# Calculated volume per atom, band gap and effective hole mass of crystals of four elements

The table lists the volume per atom, band gap and effective hole mass of 10 crystals of four elements, all calculated with r2SCAN in the unnamed code.

```
crystal      structure  volume per atom (Å³)  band gap (eV)  hole mass (mₑ)
MgZn2HgTe4       P-4m2                31.503           1.21            0.24
Mg2AlAuTe4       I-42m                31.831           1.66            0.44
NaLiCu2Se2        Immm                25.735           1.22            1.05
Zn2Cd2HgS5         R3m                23.089           1.05            0.41
Al3GaInN5          R3m                11.593           1.50            0.71
CdSnAsP     I2_12_12_1                26.884           0.36            0.08
LiAgB2S4           I-4                15.523           2.37            1.08
MgZn5Te3S3        P31m                24.621           0.72            0.35
Al3InSb2P2         R3m                26.106           0.90            0.25
Al2Cu2SeS3          C2                19.116           2.02            0.72
```

Crystals with a larger band gap mostly had a larger effective hole mass as well. One counterexample was MgZn2HgTe4, whose band gap of 1.21 eV was larger than that of MgZn5Te3S3, at 0.72 eV. Its effective hole mass, 0.24 mₑ, was nevertheless smaller than the 0.35 mₑ found for MgZn5Te3S3. Although MgZn2HgTe4 and NaLiCu2Se2 were almost equal in band gap (1.21 eV and 1.22 eV), their effective hole mass was not: 0.24 mₑ for MgZn2HgTe4 and 1.05 mₑ for NaLiCu2Se2. The effective hole mass ranged from 0.08 mₑ for CdSnAsP to 1.08 mₑ for LiAgB2S4.